# Crystals of space group P6_3/mmc that contain sulfur: calculated density of states near the Fermi level and formation energy

The table lists the density of states near the Fermi level and formation energy of 8 crystals of space group P6_3/mmc that contain sulfur, which we calculate with r2SCAN in GPAW.

```
crystal  DOS within 0.2 eV of the Fermi level (states/eV per atom)  formation energy (eV/atom)
KS                                                            3.33                       −0.34
Ta2CS                                                         0.39                       −0.85
TaSnS2                                                        0.27                       −0.97
Nb2CS                                                         0.43                       −0.99
NbPbS2                                                        0.32                       −1.08
Ti2CS                                                         0.26                       −1.46
Hf2CS                                                         0.16                       −1.53
Zr2CS                                                         0.20                       −1.61
```

In most cases, a higher formation energy goes with a higher density of states near the Fermi level. The tendency does not hold for Ta2CS and Nb2CS. Although Ta2CS has the higher formation energy of the two, −0.85 eV/atom against −0.99 eV/atom, its density of states near the Fermi level of 0.39 states/eV per atom is lower than the 0.43 states/eV per atom of Nb2CS. Going down the group in the series Ti2CS −1.46 eV/atom, Zr2CS −1.61 eV/atom, Hf2CS −1.53 eV/atom, the formation energy changes direction along the way.